**Calculated Poisson's ratio, Young's modulus and longitudinal speed of sound of crystals that contain arsenic**

The following table gives the Poisson's ratio, Young's modulus and longitudinal speed of sound of 15 crystals that contain arsenic, as calculated in VASP with PBEsol.

```
crystal                Poisson's ratio  Young's modulus (GPa)  longitudinal speed of sound (km/s)
In3AsP2 (I-4m2)                   0.29                   78.4                                 4.5
MgAs4 (P2_1/c)                    0.27                   67.7                                 4.3
Ag2AsPN4 (I-4)                    0.34                  162.5                                 6.1
Mg2AuAs (Heusler)                 0.30                   90.0                                 4.1
Al2InAs2N (I-4m2)                 0.32                   93.0                                 5.2
B4As3N (P-43m)                    0.16                  344.2                                 8.5
Sc2AsP (P4/mmm)                   0.24                  152.3                                 6.5
Al5As3P2 (I-4m2)                  0.27                  106.4                                 6.5
RuAs2 (Pnnm)                      0.22                  281.0                                 6.2
MgSiSbAs (I2_12_12_1)             0.31                   58.7                                 4.6
ScAlAs2 (P3m1)                    0.41                   35.4                                 4.7
Ta4As3P (C2)                      0.26                  280.0                                 5.3
RuAsN (Pmn2_1)                    0.26                  347.0                                 7.0
GaInBiAs (R3m)                    0.30                   57.1                                 3.4
Al2AsP (R-3m)                     0.29                  126.2                                 6.5
```

The highest longitudinal speed of sound in the table belongs to B4As3N (8.5 km/s), and the lowest belongs to GaInBiAs (3.4 km/s). The longitudinal speed of sound and the Young's modulus mostly move in the same direction. A crystal with a higher longitudinal speed of sound usually also has a higher Young's modulus. One exception: Al5As3P2 has a higher longitudinal speed of sound than Ta4As3P (6.5 km/s against 5.3 km/s), while the Young's modulus of Al5As3P2 is lower (106.4 GPa against 280.0 GPa). Another exception is ScAlAs2 compared with Mg2AuAs. The longitudinal speed of sound of ScAlAs2 is higher, at 4.7 km/s versus 4.1 km/s, but its Young's modulus (35.4 GPa) is lower than that of Mg2AuAs (90.0 GPa). Splitting the table by whether the crystals contain nitrogen gives 4 crystals with a mean longitudinal speed of sound of 6.7 km/s, and a mean of 5.1 km/s for the rest. Al2InAs2N and Ta4As3P have nearly the same longitudinal speed of sound (5.2 km/s and 5.3 km/s), yet their values of Young's modulus differ clearly: 93.0 GPa and 280.0 GPa.